Volume per atom and density across crystals of space group Pm

Here are 12 crystals of space group Pm with their volume per atom and density. The values come from rigid-ion Morse calculations run in LAMMPS. The mean atomic mass column comes straight from the formula, not from the calculations.

| crystal | mean atomic mass (u) | volume per atom (Å³) | density (g/cm³) |
|---|---|---|---|
| ZrGe3O8 | 36.4 | 14.238 | 4.248 |
| Mg2ZnNiO4 | 29.6 | 11.896 | 4.130 |
| MgZnO2 | 30.4 | 11.885 | 4.250 |
| MgZn3O4 | 35.6 | 11.736 | 5.031 |
| Zn3CoO4 | 39.9 | 11.712 | 5.655 |
| ZrGeSn2O8 | 44.1 | 11.510 | 6.363 |
| Mg2GeSnO6 | 33.6 | 11.465 | 4.866 |
| Li4Mg2SiGeO8 | 19.1 | 10.652 | 2.972 |
| ZrSiGeSnO8 | 36.6 | 10.598 | 5.727 |
| Li4Zn2SiGeO8 | 24.2 | 10.577 | 3.800 |
| SiGeSn2O8 | 38.8 | 10.372 | 6.219 |
| TiSi2SnO8 | 29.2 | 9.735 | 4.985 |

At the top end for volume per atom is ZrGe3O8 with 14.238 Å³. At the bottom is TiSi2SnO8 with 9.735 Å³. The density and the volume per atom don't appear to be related in any obvious way here. Density in g/cm³ is 1.6605 times the mean atomic mass (in u) divided by the volume per atom (in Å³). The 5 crystals that contain silicon have a mean volume per atom of 10.387 Å³. The rest come to 12.063 Å³.